## Table of density and volume per atom: crystals of three elements

The table lists the density and volume per atom of 11 crystals of three elements, calculated with PBEsol in VASP 6.6.1. The mean atomic mass column is derived from each formula rather than computed.

| crystal | structure | density (g/cm³) | mean atomic mass (u) | volume per atom (Å³) |
|---|---|---|---|---|
| YBi3P4 | P-43m | 4.6 | 105 | 37.6 |
| AgAu2Cl3 | P3m1 | 7.1 | 101 | 23.6 |
| La2Ga4Cu | I4/mmm | 6.0 | 89 | 24.7 |
| PdGe2S3 | Immm | 5.3 | 58 | 18.1 |
| RbAsS3 | cubic perovskite | 3.8 | 51 | 22.6 |
| NaHgH3 | P2/c | 6.2 | 45 | 12.1 |
| Ca3AsP | Pm-3m | 2.6 | 45 | 29.4 |
| LiAuO4 | P4/mmm | 7.6 | 45 | 9.7 |
| SrCoO3 | cubic perovskite | 6.0 | 39 | 10.8 |
| CaMgF4 | R-3m | 3.3 | 23 | 11.6 |
| SrSiH6 | P-1 | 2.7 | 15 | 9.5 |

At 37.6 Å³, the volume per atom of YBi3P4 is the largest in the set, and at 9.5 Å³, that of SrSiH6 is the smallest. In most pairs, the crystal with the higher mean atomic mass also has the larger volume per atom. The tendency fails for PdGe2S3 and Ca3AsP. Although PdGe2S3 has the higher mean atomic mass, 58 u against 45 u, its volume per atom of 18.1 Å³ is smaller than the 29.4 Å³ of Ca3AsP.